The table lists band gap and mean nearest-neighbour distance for 11 sheets that contain selenium, all calculated at the PBE+D3(BJ) level with GPAW.

| crystal | form | band gap (eV) | mean nearest-neighbour distance (Å) |
|---|---|---|---|
| NbSe2 | 4 layers | 0.0 | 2.59 |
| Nb2Mo2Te5Se3 | single layer | 0.0 | 2.68 |
| ReSeS | 3 layers | 0.0 | 2.44 |
| Zr2TeSe2S | 2 layers | 0.0 | 2.65 |
| LuNbSe6 | single layer | 0.0 | 2.58 |
| HfSeS | turned 180°, S over S | 0.6 | 2.59 |
| MoTeSe | parallel, Te over Mo | 0.7 | 2.60 |
| WSeS | turned 180°, S over Se | 1.1 | 2.45 |
| Al2TeSe | 3 layers | 1.2 | 2.55 |
| Ga2In2Se3S | single layer | 1.8 | 2.48 |
| Y2Se3 | single layer | 2.0 | 2.79 |

ReSeS and WSeS have nearly the same mean nearest-neighbour distance (2.44 Å and 2.45 Å) but clearly different band gaps: 0.0 eV and 1.1 eV. For these entries, mean nearest-neighbour distance and band gap appear unrelated. The 3 crystals that contain niobium have a mean band gap of 0.0 eV. The others average 0.9 eV.